Below are 12 crystals of space group P3m1 that contain phosphorus with their minimum direct gaps, calculated with HSE06@PBE using GPAW 26.7.0. The structures come from an earlier relaxation with PBE. Unlike the other columns, the mean atomic mass needs no calculation. The formula gives it. Some of these crystals exist only on paper. Whether the others can all be made is not something these calculations show.

| crystal | minimum direct gap (eV) | mean atomic mass (u) |
|---|---|---|
| GaBP2 | 1.76 | 35.6 |
| Al6AsP5 | 2.73 | 32.6 |
| Mg2PBr | 2.62 | 39.9 |
| AlGaBP3 | 1.49 | 33.4 |
| B3P2N | 1.44 | 18.1 |
| Al3Ga3As5P | 1.31 | 58.0 |
| GaSb2P3 | 1.20 | 67.7 |
| B3SbP2 | 2.22 | 36.0 |
| Al3In3As5P | 1.13 | 69.2 |
| Ga5In3P8 | 1.34 | 58.8 |
| Ga2InP3 | 1.54 | 57.9 |
| AlGa5As2P4 | 1.56 | 54.1 |

The minimum direct gap is largest for Al6AsP5 (2.73 eV) and smallest for Al3In3As5P (1.13 eV). Where the mean atomic mass is higher, the minimum direct gap is usually smaller. The tendency does not hold for Mg2PBr and B3P2N. With 39.9 u, Mg2PBr has a higher mean atomic mass than B3P2N (18.1 u), while its minimum direct gap, 2.62 eV, is larger than that of B3P2N (1.44 eV). Averaged over the 7 crystals that contain gallium, the minimum direct gap is 1.46 eV. For the others it is 2.03 eV.